The following table gives Poisson's ratio and formation energy for each of 11 crystals of three elements, as calculated at the PBEsol level in VASP.

| crystal | structure | Poisson's ratio | formation energy (eV/atom) |
|---|---|---|---|
| Li6H5F | C2/m | 0.1091 | -0.86 |
| Y2ScN3 | Immm | 0.2020 | -1.90 |
| WMo2Si6 | C222 | 0.2150 | -0.51 |
| LiNbO3 | R3c | 0.2577 | -2.68 |
| CaZn2As2 | P-3m1 | 0.2630 | -0.65 |
| La3InO | Pm-3m | 0.2675 | -1.50 |
| Al5RhMo2 | P4/mmm | 0.3172 | -0.23 |
| TlCuTe2 | I-42d | 0.3347 | -0.08 |
| ZnCdSe2 | Pmc2_1 | 0.3438 | -0.60 |
| NiAg5Sn2 | Pmm2 | 0.3710 | -0.01 |
| MnPtSb | half-Heusler | 0.3875 | -0.30 |

The highest Poisson's ratio in the table belongs to MnPtSb, at 0.3875, and the lowest to Li6H5F, at 0.1091. The Poisson's ratio and the formation energy tend to rise together: a higher Poisson's ratio usually comes with a higher formation energy. Not every pair follows the rule. For LiNbO3 the Poisson's ratio is 0.2577 and for Li6H5F it is 0.1091, yet the formation energy of LiNbO3 (-2.68 eV/atom) is lower than that of Li6H5F (-0.86 eV/atom). A further exception appears for La3InO and WMo2Si6. Here La3InO has a higher Poisson's ratio, 0.2675 compared with 0.2150, but a formation energy that is lower, -1.50 eV/atom compared with -0.51 eV/atom.